Calculated volume per atom and maximum zone-centre phonon frequency without LO shift of crystals of space group Amm2

The table lists volume per atom and maximum zone-centre phonon frequency without LO shift for 8 crystals of space group Amm2, calculated with PBEsol in GPAW.

```
crystal     volume per atom (Å³)  max. phonon at Γ, no LO shift (cm⁻¹)
K2PtI3Br                   38.52                                211.57
In4As3P                    27.36                                297.85
Al2In2BiP3                 25.33                                414.29
W2Si3Ge                    13.79                                422.53
BaTiO3                     12.78                                517.76
TaNbB2                     11.14                                622.72
SiC                        10.90                                889.73
Ta3VO10                    16.35                               1004.60
```

The volume per atom is largest for K2PtI3Br (38.52 Å³) and smallest for SiC (10.90 Å³). Crystals with a larger volume per atom tend to have a lower maximum zone-centre phonon frequency without LO shift. Against the trend, Ta3VO10, although its volume per atom (16.35 Å³) is larger than that of BaTiO3 (12.78 Å³), has a maximum zone-centre phonon frequency without LO shift of 1004.60 cm⁻¹, which is higher than the 517.76 cm⁻¹ of BaTiO3.